Calculated lattice parameter c, elastic constant C13 and longitudinal speed of sound of crystals of space group P6_3mc that contain carbon

In this exercise we work with 8 crystals of space group P6_3mc that contain carbon, whose lattice parameter c, elastic constant C13 and longitudinal speed of sound were computed at the MACE-MPA-0+D3(BJ) level in MACE.

```
crystal  c (Å)  C13 (GPa)  longitudinal speed of sound (km/s)
NbTlC2   12.08         46                                 3.5
YInCO    11.45         65                                 5.6
NbInC2   11.72         79                                 5.1
YGaCO    10.68         93                                 6.4
YScCO    11.33         95                                 6.9
YAlCO    10.46         99                                 7.9
NbAlC2   10.53        101                                 6.5
TiSiC2   10.81        108                                 8.4
```

Reading down the column, TiSiC2 has the highest elastic constant C13, 108 GPa, and NbTlC2 the lowest, 46 GPa. As a rule, though not without exceptions, a higher elastic constant C13 goes together with a higher longitudinal speed of sound in this table. NbInC2 runs against this trend. Its elastic constant C13 is higher than that of YInCO (79 GPa against 65 GPa), yet its longitudinal speed of sound is lower (5.1 km/s against 5.6 km/s). Consider the series YAlCO 99 GPa, YGaCO 93 GPa, YInCO 65 GPa. One element is replaced by the next heavier member of its group each time, and each step lowers the elastic constant C13.